## Shear modulus and volume per atom of crystals of space group P-6m2

Listed below are the shear modulus and volume per atom of 19 crystals of space group P-6m2. The values were calculated with VASP 6.6.1 at the PBEsol level. Unlike the other quantities, the mean atomic mass is fixed by the chemical formula and requires no calculation.

| crystal | shear modulus (GPa) | mean atomic mass (u) | volume per atom (Å³) |
|---|---|---|---|
| Os7Re | 281 | 190 | 13.974 |
| Ta2NbN3 | 248 | 83 | 10.653 |
| OsRe7 | 205 | 187 | 14.464 |
| HfW5N6 | 139 | 98 | 10.259 |
| Al3Ru3W2 | 73 | 94 | 14.288 |
| VSnH | 71 | 57 | 12.338 |
| HfAlC2 | 63 | 57 | 13.126 |
| ScCu2IN2 | 44 | 54 | 14.098 |
| BaAlSi | 39 | 64 | 26.869 |
| Sc7Ti | 36 | 45 | 22.565 |
| Y2CuAgO4 | 33 | 52 | 15.602 |
| InPd2Sb | 30 | 112 | 19.779 |
| Ba2Ag2BiAs | 27 | 129 | 29.392 |
| CaScGeH | 26 | 40 | 18.789 |
| Ba3Te2Se | 17 | 124 | 40.012 |
| YMg | 15 | 57 | 27.319 |
| MgSnSe2 | 10 | 75 | 28.789 |
| KNa5P2 | 7 | 27 | 25.330 |
| Cs3BrCl2 | 6 | 92 | 42.531 |

The shear moduli range from 6 GPa for Cs3BrCl2 to 281 GPa for Os7Re. A larger volume per atom is generally accompanied by a lower shear modulus, although the trend is not strict. This tendency is not followed by OsRe7 and HfAlC2. Although the volume per atom of OsRe7 is larger (14.464 Å³ against 13.126 Å³), its shear modulus of 205 GPa is higher than the 63 GPa of HfAlC2. BaAlSi and CaScGeH do not follow the tendency either. With 26.869 Å³ against 18.789 Å³, the volume per atom of BaAlSi is larger, but its shear modulus is higher (39 GPa against 26 GPa). A close match in volume per atom between Os7Re (13.974 Å³) and ScCu2IN2 (14.098 Å³) is not reflected in the shear modulus, which amounts to 281 GPa and 44 GPa, respectively.

Whether all of these crystals can be synthesised is not established by calculations of this kind, and some are known only in theory.